# Young's modulus and Poisson's ratio of crystals that contain scandium: calculated values

The Young's modulus and Poisson's ratio of 9 crystals that contain scandium were obtained from MACE-MPA-0 calculations performed with MACE 0.3.16 and are collected in the table.

| crystal | structure | Young's modulus (GPa) | Poisson's ratio |
|---|---|---|---|
| Y2Sc2InN5 | P1 | 288.23 | 0.222 |
| Sc3SN2 | Immm | 253.01 | 0.208 |
| ScAlO3 | C2/m | 207.88 | 0.284 |
| Sc4C3N | Pm-3m | 198.29 | 0.286 |
| LuScSi2O7 | C2 | 182.06 | 0.301 |
| Sc2AlSi2 | Immm | 165.19 | 0.221 |
| LuScO3 | R3m | 162.81 | 0.323 |
| LaScB2O6 | R-3 | 125.32 | 0.337 |
| Sc2CuAgS4 | I-4 | 28.97 | 0.418 |

The highest Poisson's ratio in the table is found for Sc2CuAgS4 (0.418), and the lowest for Sc3SN2 (0.208). A higher Young's modulus is, in most cases, accompanied by a lower Poisson's ratio. Not every pair fits. For ScAlO3 the Young's modulus is 207.88 GPa and the Poisson's ratio is 0.284. For Sc2AlSi2 they are 165.19 GPa and 0.221. The Poisson's ratio of ScAlO3 is higher, although its Young's modulus is higher. When the crystals are divided according to whether they contain nitrogen, mean Poisson's ratios of 0.239 (for the 3 that do) and 0.314 (for the others) are found.